### Density and minimum direct gap of crystals of space group C2/m

This table gives calculated density and minimum direct gap for 8 crystals of space group C2/m. The calculations used r2SCAN and were run in the unnamed plane-wave code.

| crystal | density (g/cm³) | minimum direct gap (eV) |
|---|---|---|
| Sc3Al2N5 | 4.20 | 1.9 |
| LaInCu2O4 | 5.80 | 1.6 |
| Sr4RhSbO8 | 5.85 | 1.1 |
| HfTi3O8 | 5.70 | 2.3 |
| ZrO2 | 4.59 | 5.2 |
| TaCd2N3 | 9.85 | 1.6 |
| SrCaCd4Sb4 | 5.91 | 0.5 |
| Ca2Nb2O7 | 3.57 | 4.7 |

The minimum direct gap mostly goes down as the density goes up. TaCd2N3 and Sr4RhSbO8 run the other way. The density of TaCd2N3, at 9.85 g/cm³, is higher than the 5.85 g/cm³ of Sr4RhSbO8, yet the minimum direct gap of TaCd2N3 is larger, at 1.6 eV against 1.1 eV. The largest minimum direct gap belongs to ZrO2 (5.2 eV), the smallest minimum direct gap to SrCaCd4Sb4 (0.5 eV).